We calculate the mean nearest-neighbour distance and energy above the bulk of 8 single layers with SevenNet-l3i5+D3(BJ), using SevenNet 0.13.0, and collect the results in the table below.

```
crystal    mean nearest-neighbour distance (Å)  energy above the bulk (J/m²)
In2TeSe                                  2.762                           0.3
BiTeCl                                   2.974                           0.3
BiAsTeSe2                                2.805                           0.3
LiCuBr2                                  2.494                           0.3
SnSe2                                    2.727                           0.3
ZrHfSe2S2                                2.590                           0.4
PtSnS4                                   2.447                           0.5
SbAsP2                                   2.424                           0.7
```

In general, a higher energy above the bulk goes with a smaller mean nearest-neighbour distance in this table. ZrHfSe2S2 and LiCuBr2 go against the tendency. The energy above the bulk of ZrHfSe2S2 is higher (0.4 J/m², compared with 0.3 J/m²), and still its mean nearest-neighbour distance is larger: 2.590 Å compared with 2.494 Å.